This brief covers 16 crystals of two elements. Their band gaps, as listed in the table, were calculated with PBE+D4 in VASP. The mean atomic mass requires no calculation beyond the formula and is given for reference.

| crystal | mean atomic mass (u) | band gap (eV) |
|---|---|---|
| ZrS2 (CdI2 type) | 51.78 | 0.83 |
| Ca3Lu (Cu3Au type) | 73.80 | 0.00 |
| InSb (zinc blende) | 118.29 | 0.00 |
| NiSi2 (fluorite) | 38.29 | 0.00 |
| KF (I4mm) | 29.05 | 5.95 |
| TiC (rock salt) | 29.94 | 0.00 |
| Bi4Te3 (R-3m) | 174.10 | 0.17 |
| TiSi2 (Immm) | 34.68 | 0.00 |
| WC (WC type) | 97.93 | 0.00 |
| TlCl (CsCl type) | 119.91 | 2.29 |
| NaH (rock salt) | 12.00 | 3.85 |
| MoTe2 (P6_3/mmc) | 117.05 | 0.68 |
| AlN (zinc blende) | 20.49 | 3.32 |
| SnO (P4/nmm) | 67.35 | 0.22 |
| CsI (zinc blende) | 129.91 | 3.72 |
| PbS2 (R3m) | 90.44 | 0.00 |

The band gap and the mean atomic mass of these crystals do not appear to be related in any systematic way. Calculations at the PBE+D4 level typically yield band gaps below the measured values.